Below are 8 beryllium-doped crystals. The change in volume per atom, distance to the site's neighbours and gap between filled and empty levels in the table come from r2SCAN+rVV10 calculations run in the unnamed plane-wave code.

| crystal | crystal structure | defect | change in volume (%) | mean distance to neighbours (Å) | gap between filled and empty levels (eV) |
|---|---|---|---|---|---|
| B | R-3m | Be-doped, cell of 48 atoms | 0.9 | 1.841 | 0.163 |
| InSe | P-6m2 | Be-doped, cell of 32 atoms | -1.2 | 2.496 | 0.000 |
| SnSe2 | CdI2 type | Be-doped, cell of 27 atoms | -5.8 | 2.547 | 0.000 |
| SnS | Pnma | Be-doped, cell of 32 atoms | -0.6 | 2.038 | 1.041 |
| GeSe | Pnma | Be-doped, cell of 32 atoms | 0.0 | 2.153 | 1.172 |
| SnS2 | P6_3mc | Be-doped, cell of 24 atoms | 0.5 | 2.523 | 1.382 |
| GaN | wurtzite | Be-doped, cell of 36 atoms | -1.8 | 1.814 | 0.000 |
| GaSb | zinc blende | Be-doped, cell of 32 atoms | -1.8 | 2.458 | 0.000 |

The 3 crystals that contain tin have a mean gap between filled and empty levels of 0.808 eV, against 0.267 eV for the rest. There is a tendency for the gap between filled and empty levels to be larger where the change in volume per atom is larger. Compare Be-doped B with Be-doped GeSe: at 0.9 % against 0.0 %, the change in volume per atom of Be-doped B is larger, while its gap between filled and empty levels of 0.163 eV is smaller than the 1.172 eV of Be-doped GeSe.